### Overview of distance to the site's neighbours and change in volume per atom in point defects in crystals that contain phosphorus

Calculated with MACE-MPA-0 in MACE 0.3.16, the distance to the site's neighbours and change in volume per atom of 15 point defects in crystals that contain phosphorus are collected in the table below.

| crystal | crystal structure | defect | mean distance to neighbours (Å) | change in volume (%) |
|---|---|---|---|---|
| Al4Ga3P7 | R3m | 14.3% Sn | 2.687 | 4.791 |
| Al5As2P3 | R3m | Sn-doped, cell of 30 atoms | 2.644 | 1.745 |
| AlInP2 | P-4m2 | Ga-doped, cell of 32 atoms | 2.417 | 0.174 |
| Al8Sb3As2P3 | P3m1 | Sn-doped, cell of 48 atoms | 2.663 | 1.274 |
| Ga3InAs3P | Pm | Te-doped, cell of 32 atoms | 2.781 | 1.304 |
| GaBP2 | R3m | Al-doped, cell of 28 atoms | 2.294 | 0.085 |
| Nb2PN | P6_3/mmc | 25% Se | 2.686 | 1.709 |
| In6SbAs2P3 | P31m | S-doped, cell of 36 atoms | 2.702 | 0.145 |
| InP | rock salt | 25% Fe | 2.726 | -4.010 |
| In2SbP | R3m | 25% Si | 2.605 | -0.116 |
| Mg2PCl | P-6m2 | O-doped, cell of 32 atoms | 2.133 | -3.136 |
| BeCdGe2P4 | I-4 | Hg-doped, cell of 40 atoms | 2.535 | -0.170 |
| Pt4SbP7 | R3 | 14.3% Sn | 2.598 | 5.395 |
| Al2AsP | R3m | Hg-doped, +4.5% biaxial strain in the (0001) plane, cell of 28 atoms | 2.673 | 1.139 |
| Li2PNO6 | R32 | 7.14% Pt | 2.394 | 2.248 |

Of all entries, Pt4SbP7 with 14.3% Sn has the largest change in volume per atom, at 5.395 %, and InP with 25% Fe the smallest, at -4.010 %. Change in volume per atom shows no clear dependence on distance to the site's neighbours here. S-doped In6SbAs2P3 and InP with 25% Fe have nearly the same distance to the site's neighbours (2.702 Å and 2.726 Å) but clearly different change in volume per atom, 0.145 % against -4.010 %.